## Computed minimum direct gaps of crystals that contain barium

rSCAN calculations with VASP were performed for 9 crystals that contain barium, and the resulting minimum direct gaps are given in the table. All calculations were carried out on structures previously relaxed with PBE. Mean atomic masses were obtained from the formulae rather than from the calculations.

```
crystal,structure,minimum direct gap (eV),mean atomic mass (u)
BaTiAl2O6,P4/mmm,0.93,33.52
BaSn2PbO6,Amm2,1.97,67.79
BaPbSeS,R3m,2.03,113.89
BaNb2V2O11,R-3m,2.51,37.56
Ba2ZrTiO6,Fm-3m,2.65,50.97
BaTi2PbO6,Amm2,3.07,53.63
BaSrHf2O6,Fm-3m,4.17,67.79
BaSrHf2O6,P4/mmm,4.49,67.79
Ba2CdB6O12,R-3,5.17,30.66
```

With 5.17 eV, the minimum direct gap of Ba2CdB6O12 is the largest in the set. The smallest minimum direct gap, 0.93 eV, is calculated for BaTiAl2O6. The mean atomic mass and the minimum direct gap of the listed crystals do not appear to be correlated in any clear way. The 3 crystals that contain titanium show a mean minimum direct gap of 2.22 eV, compared with 3.39 eV for the remaining ones.